# Computed mean nearest-neighbour distance, density and formation energy in crystals of space group P3m1

I ran PBEsol calculations in VASP for 17 crystals of space group P3m1. The table gives the resulting mean nearest-neighbour distance, density and formation energy for each of them.

| crystal | mean nearest-neighbour distance (Å) | density (g/cm³) | formation energy (eV/atom) |
|---|---|---|---|
| HfSi2GeO8 | 1.66 | 2.9 | -2.6546 |
| Ti3Al3C4 | 2.05 | 3.7 | -0.2425 |
| Si5Ge6C | 2.29 | 4.1 | 0.2345 |
| Zn7CdTe2S6 | 2.37 | 4.8 | -0.6262 |
| Al2In4Sb5As | 2.71 | 5.2 | -0.0743 |
| Ga2In2As3P | 2.48 | 5.2 | -0.2329 |
| Ga2In2Sb3P | 2.59 | 5.4 | -0.0969 |
| MgCu2Te3 | 2.57 | 5.5 | -0.2055 |
| AlIn2BN4 | 1.85 | 5.7 | -0.2778 |
| CeYO3 | 2.30 | 6.5 | -3.4686 |
| GaIn7N8 | 2.11 | 6.8 | -0.0725 |
| ZnHgO2 | 2.03 | 8.7 | -0.8094 |
| HfTiMo2CN3 | 2.17 | 9.5 | -0.8443 |
| Hf2TiPb3O9 | 2.08 | 9.6 | -2.5712 |
| MnFeNi9Pt | 2.46 | 10.4 | -0.0666 |
| Au3Bi2Sb | 2.71 | 11.7 | 0.2421 |
| CoPt4Ru2Si2Ge2 | 2.47 | 12.6 | -0.2693 |

The highest density in the table belongs to CoPt4Ru2Si2Ge2 (12.6 g/cm³), the lowest to HfSi2GeO8 (2.9 g/cm³). The density and mean nearest-neighbour distance columns show no clear relation to each other. Among the 3 crystals that contain aluminium, the density averages 4.9 g/cm³. The remaining crystals average 7.4 g/cm³. Keep in mind that these calculations say nothing about whether each crystal can actually be made. Some are known only on paper.